We calculated the densities of states near the Fermi level of 15 crystals that contain tin with PBE, using CP2K, and the results are collected in the table. The crystal structures were relaxed beforehand with PBEsol. The column for mean atomic mass is determined by the formula alone, not by the calculations.

| crystal | DOS within 0.2 eV of the Fermi level (states/eV per atom) | mean atomic mass (u) |
|---|---|---|
| BaIn2SnO6 (P4/mmm) | 0.910 | 58.17 |
| NiCuPdSn (F-43m) | 0.496 | 86.84 |
| In2AuSn2 (Fmm2) | 0.442 | 132.81 |
| SrCaRuSnO6 (P4mm) | 0.437 | 44.35 |
| NiCu4AgSn2 (Amm2) | 0.386 | 82.27 |
| CuAuPdSn (Pmm2) | 0.385 | 121.41 |
| AuPdSn8 (C222) | 0.374 | 125.31 |
| NiCuAg4Sn2 (Pm) | 0.365 | 98.89 |
| Ag2PdSn (P4/nmm) | 0.360 | 110.22 |
| Zn3Au3GeSn (Pm) | 0.307 | 122.30 |
| Au6HgSn (R-3m) | 0.276 | 187.64 |
| Ag2Sn2C3 (R3m) | 0.247 | 69.88 |
| ZrSnSe4 (P-4m2) | 0.197 | 87.64 |
| Si5Sn3 (Cm) | 0.141 | 62.07 |
| Si2GeSn (P3m1) | 0.112 | 61.88 |

Of all the crystals listed, BaIn2SnO6 has the highest density of states near the Fermi level (0.910 states/eV per atom) and Si2GeSn the lowest (0.112 states/eV per atom). The mean atomic mass and the density of states near the Fermi level do not appear to be connected in any evident way here.